# Films with (100) faces and their calculated surface energy, ionisation energy and minimum direct gap

We take 10 films with (100) faces and compare their surface energy, ionisation energy and minimum direct gap, calculated with PBEsol using VASP.

```
crystal,crystal structure,film,surface energy (J/m²),ionisation energy (eV),minimum direct gap (eV)
HfTiO4(100),C2/m,15.0 Å,1.272,6.1,2.153
LiGaSeS(100),Pmn2_1,9.7 Å,0.305,5.8,2.129
TiO2(100),Pbcn,11.3 Å,1.325,7.8,2.468
Si2GeC(100),Pmn2_1,6.5 Å,0.888,5.0,0.646
CsCSN(100),Pnma,4.0 Å,0.098,5.9,4.361
Mg2Zn3Te5(100),Imm2,4.4 Å,0.285,5.6,2.561
CuBiSeO(100),P4/nmm,3.9 Å,0.478,3.9,0.526
Al2GaAsP2(100),Imm2,11.7 Å,0.889,5.5,1.333
Al5As4P(100),I-4m2,6.0 Å,0.896,5.4,0.501
Ga5As4P(100),Imm2,6.0 Å,0.773,5.1,0.444
```

Sort by ionisation energy and the minimum direct gap mostly climbs along, though a few crystals step out of line. HfTiO4(100) breaks this: its ionisation energy is higher than that of Mg2Zn3Te5(100), 6.1 eV against 5.6 eV, yet its minimum direct gap is smaller, 2.153 eV against 2.561 eV. LiGaSeS(100) and CsCSN(100) match in ionisation energy, 5.8 eV to 5.9 eV, yet differ clearly in minimum direct gap, 2.129 eV to 4.361 eV.